Results for crystals of the CsCl type: density and lattice parameter a

The following 12 crystals of the CsCl type are shown with density and lattice parameter a. The calculations used OFR2 and were run in VASP.

| crystal | density (g/cm³) | a (Å) |
|---|---|---|
| MnFe | 8.5 | 2.782 |
| GaCo | 9.4 | 2.831 |
| MnNi | 7.9 | 2.883 |
| VCu | 7.6 | 2.923 |
| CuPd | 10.8 | 2.965 |
| AlRu | 8.1 | 2.976 |
| VRh | 9.3 | 3.016 |
| CuAg | 10.1 | 3.042 |
| CuAu | 15.2 | 3.055 |
| VPt | 13.8 | 3.094 |
| WMo | 14.9 | 3.148 |
| AuSn | 12.3 | 3.490 |

The lattice parameter a and the density tend to go together. A larger lattice parameter a usually comes with a higher density. Compare VCu and MnFe. The lattice parameter a is larger for VCu (2.923 Å) than for MnFe (2.782 Å). The density is lower for VCu (7.6 g/cm³) than for MnFe (8.5 g/cm³). The density is highest for CuAu (15.2 g/cm³) and lowest for VCu (7.6 g/cm³). CuAg and CuAu have nearly the same lattice parameter a, 3.042 Å and 3.055 Å. Their density differs clearly, 10.1 g/cm³ against 15.2 g/cm³.